Elastic constant C33, elastic constant C44, volume per atom and Poisson's ratio of crystals of space group P-6m2 that contain phosphorus

We report the elastic constant C33, elastic constant C44, volume per atom and Poisson's ratio of 9 crystals of space group P-6m2 that contain phosphorus. The values were obtained from PET-OMat-S calculations in UPET.

| crystal | C33 (GPa) | C44 (GPa) | volume per atom (Å³) | Poisson's ratio |
|---|---|---|---|---|
| Ta2Nb3P5 | 443.25 | 182.1 | 16.10 | 0.241 |
| TaNb4P5 | 436.78 | 178.4 | 16.15 | 0.237 |
| V2PSe | 264.71 | 159.0 | 14.55 | 0.225 |
| Co2AsP | 268.09 | 94.0 | 12.92 | 0.338 |
| ZnCo6P4 | 281.72 | 75.0 | 11.27 | 0.319 |
| Co2SbP | 217.13 | 59.2 | 14.51 | 0.354 |
| Fe2PI | 124.42 | 12.5 | 17.15 | 0.314 |
| Co2PI | 165.77 | 5.9 | 15.92 | 0.400 |
| Co2BiP | 107.41 | 3.4 | 15.59 | 0.441 |

Crystals with a higher Poisson's ratio tend to have a lower elastic constant C44. The tendency does not hold for Ta2Nb3P5 and V2PSe. Although Ta2Nb3P5 has a higher Poisson's ratio, 0.241 compared with 0.225, its elastic constant C44 of 182.1 GPa is higher than the 159.0 GPa of V2PSe. The 5 crystals that contain cobalt have a mean Poisson's ratio of 0.370, compared with 0.254 for the others.